Shear modulus and elastic constant C44 of crystals that contain zinc

Listed are 15 crystals that contain zinc with their shear modulus and elastic constant C44, all computed at the PET-OMat-S level in UPET 0.3.1.

```
crystal             shear modulus (GPa)  C44 (GPa)
Zn2HgTe2Se (P3m1)                    10        4.0
Na2Zn2SeC (P4mm)                     13        3.5
ZnCdTe2 (R3m)                        16       14.7
Zn2CdHgTe4 (P-42m)                   17       24.3
MgZn4Te5 (R3m)                       17       14.7
Zn3HgTe3S (P3m1)                     17       16.6
MgZnCd2Se4 (I-4)                     18       25.4
ZrZnCu2S4 (I-4)                      20       26.5
Mg5Zn3SeS7 (P3m1)                    22       18.8
ZnAl4 (R-3m)                         22       23.2
Sr2Zn5Ag5 (P6mm)                     25       23.9
ZnAlSbS (R3m)                        26       25.1
ZnFeTe2 (P-3m1)                      31       31.8
YZnSi (P-62m)                        35       59.6
ZnSiN2 (P3m1)                        90       72.8
```

Elastic constant C44 and shear modulus tend to rise together: a higher elastic constant C44 mostly means a higher shear modulus. The tendency fails for Zn2CdHgTe4 compared with Mg5Zn3SeS7: elastic constant C44 24.3 GPa against 18.8 GPa, yet shear modulus 17 GPa against 22 GPa, so its shear modulus is lower despite its higher elastic constant C44. MgZnCd2Se4 is also an exception: its elastic constant C44 is higher than that of Sr2Zn5Ag5 (25.4 GPa against 23.9 GPa), yet its shear modulus, 18 GPa, is lower than the 25 GPa of Sr2Zn5Ag5. The highest shear modulus belongs to ZnSiN2 (90 GPa), the lowest shear modulus to Zn2HgTe2Se (10 GPa).